The table below lists the density, minimum direct gap and formation energy of 17 crystals of four elements, as calculated with LAK in VASP. Mean atomic masses are fixed by the chemical formula and therefore require no calculation.

| crystal | mean atomic mass (u) | density (g/cm³) | minimum direct gap (eV) | formation energy (eV/atom) |
|---|---|---|---|---|
| Ba2TaAlO6 (Fm-3m) | 58 | 7.39 | 4.2 | -3.336 |
| LaLuAl2O6 (R32) | 46 | 7.23 | 5.6 | -3.589 |
| KScHf2O6 (Amm2) | 54 | 6.42 | 4.2 | -3.481 |
| KScHf2O6 (Pmm2) | 54 | 6.26 | 4.4 | -3.471 |
| NaLaSn2O6 (P4/mmm) | 50 | 6.11 | 3.3 | -2.419 |
| CdMoSnO6 (P312) | 47 | 5.95 | 2.5 | -1.884 |
| SrTiGa2O6 (R32) | 37 | 5.44 | 2.2 | -2.500 |
| Al2Ga3InN6 (P31m) | 38 | 5.36 | 2.8 | -0.908 |
| Ca2ZrHfO6 (Fm-3m) | 45 | 5.31 | 4.2 | -3.522 |
| Cs4GePb3Br12 (Im-3m) | 109 | 4.44 | 2.0 | -1.582 |
| ScAl2GaO6 (P-3m1) | 26 | 4.35 | 4.3 | -3.157 |
| K2Ca2BiAs (P4mm) | 74 | 3.27 | 1.3 | -0.820 |
| K3NaSe2O8 (P-3m1) | 30 | 3.26 | 4.6 | -1.619 |
| Ca2LaGeP (P4mm) | 65 | 3.17 | 0.4 | -0.559 |
| KSeCN (Pbcm) | 36 | 2.68 | 4.2 | -0.486 |
| RbK2SbCl6 (Fm-3m) | 50 | 2.25 | 3.8 | -1.702 |
| NaSiNO (R3m) | 20 | 2.05 | 0.5 | -0.714 |

At the upper end of the range of formation energies stands KSeCN with -0.486 eV/atom, and at the lower end LaLuAl2O6 with -3.589 eV/atom. A higher density is usually accompanied by a lower formation energy in this table. An exception is NaLaSn2O6 compared with Ca2ZrHfO6. Its density is higher: 6.11 g/cm³ versus 5.31 g/cm³. Its formation energy is higher: -2.419 eV/atom versus -3.522 eV/atom.